## Calculated lattice parameter a and basal-plane phonon-limited hole mobility at 300 K of crystals of space group I-42d

This section collects lattice parameter a and basal-plane phonon-limited hole mobility at 300 K for 14 crystals of space group I-42d. The values are results of r2SCAN calculations carried out with VASP. For the mobility, the bands were fitted to HSE06 in VASP, and the electron–phonon couplings come from a GGA in Quantum ESPRESSO.

| crystal | a (Å) | basal-plane phonon-limited hole mobility at 300 K (cm²/(V s)) |
|---|---|---|
| B2CS | 4.15 | 851 |
| BeGeN2 | 4.18 | 128 |
| B2SeC | 4.32 | 889 |
| Al2CO | 4.41 | 22 |
| InAlN2 | 4.71 | 32 |
| CdGeN2 | 4.93 | 25 |
| Al2CS | 5.01 | 57 |
| BSi2As | 5.08 | 841 |
| Al2TeC | 5.45 | 58 |
| SiS2 | 5.54 | 23 |
| GeS2 | 5.67 | 27 |
| AlInP2 | 5.69 | 108 |
| AlInAs2 | 5.89 | 180 |
| SiTe2 | 6.47 | 157 |

The highest basal-plane phonon-limited hole mobility at 300 K in the table belongs to B2SeC, at 889 cm²/(V s), and the lowest to Al2CO, at 22 cm²/(V s). Comparing the lattice parameter a with the basal-plane phonon-limited hole mobility at 300 K across the table reveals no consistent pattern.

Crystals that contain boron, of which there are 3, show a mean basal-plane phonon-limited hole mobility at 300 K of 860 cm²/(V s), while the other crystals average 74 cm²/(V s). A similar lattice parameter a does not imply a similar basal-plane phonon-limited hole mobility at 300 K here. For Al2CS the lattice parameter a is 5.01 Å and the basal-plane phonon-limited hole mobility at 300 K 57 cm²/(V s), for BSi2As the lattice parameter a is 5.08 Å and the basal-plane phonon-limited hole mobility at 300 K 841 cm²/(V s).